**Crystals that contain aluminium: minimum direct gap and effective electron mass**

Values of minimum direct gap and effective electron mass were computed with PBE+D3 in CP2K 2026.2 for 10 crystals that contain aluminium. They are listed below. The crystal structures had been relaxed with PBEsol before these calculations.

| crystal | minimum direct gap (eV) | electron mass (mₑ) |
|---|---|---|
| AlGa4As5 (Imm2) | 0.6 | 0.039 |
| AlGaSe3 (Cm) | 0.9 | 0.179 |
| AlIn5P6 (Cm) | 1.0 | 0.082 |
| AlInCdO4 (R3m) | 1.2 | 0.227 |
| AlInCu2O4 (P-3m1) | 1.4 | 0.545 |
| Al5In2P7 (I-4m2) | 1.5 | 0.366 |
| Al3GaIn2N6 (Cm) | 1.7 | 0.207 |
| AlGaIn2O6 (P-6m2) | 2.2 | 0.236 |
| Al2GaInN4 (P4/mmm) | 2.3 | 0.266 |
| Mg2AlTlCl8 (Cmmm) | 3.6 | 0.643 |

With 3.6 eV, Mg2AlTlCl8 has the largest minimum direct gap in the table, while AlGa4As5 has the smallest, 0.6 eV. The effective electron mass and the minimum direct gap tend to increase together: crystals with a larger effective electron mass mostly have a larger minimum direct gap. AlInCu2O4 has a larger effective electron mass than AlGaIn2O6 (0.545 mₑ against 0.236 mₑ), but its minimum direct gap is smaller (1.4 eV against 2.2 eV).